This entry covers 6 crystals of space group Fmm2. Their Young's modulus, mean nearest-neighbour distance and formation energy come from PET-MAD-S 1.6 calculations run in UPET. Unlike the other columns, the mean atomic mass is not computed but simply read off from the formula. Keep in mind that these calculations say nothing about whether each crystal can be made. Some are known only from calculations.

| crystal | Young's modulus (GPa) | mean nearest-neighbour distance (Å) | formation energy (eV/atom) | mean atomic mass (u) |
|---|---|---|---|---|
| TiZnCu2Se2S2 | 54.8 | 2.321 | -0.8250 | 57.8 |
| TiAg4Se2S2 | 33.1 | 2.456 | -0.5304 | 77.9 |
| VWMoSi6 | 394.8 | 2.559 | -0.3959 | 55.5 |
| TaWMoSi6 | 369.6 | 2.605 | -0.3690 | 69.9 |
| NbWMoSi6 | 366.8 | 2.608 | -0.3968 | 60.1 |
| PdW3Si3Ge2 | 242.5 | 2.620 | 0.0631 | 98.6 |

Of all the crystals listed, PdW3Si3Ge2 comes out with the highest formation energy (0.0631 eV/atom), while TiZnCu2Se2S2 has the lowest (-0.8250 eV/atom). Crystals with a higher formation energy mostly have a larger mean nearest-neighbour distance as well. VWMoSi6 and NbWMoSi6 go against this: VWMoSi6 has a formation energy of -0.3959 eV/atom and NbWMoSi6 one of -0.3968 eV/atom, but the mean nearest-neighbour distance is 2.559 Å for VWMoSi6 and 2.608 Å for NbWMoSi6, so that of VWMoSi6 is smaller. In the series VWMoSi6 -0.3959 eV/atom, NbWMoSi6 -0.3968 eV/atom, TaWMoSi6 -0.3690 eV/atom, only one element changes, moving down its group, but the formation energy follows no single direction.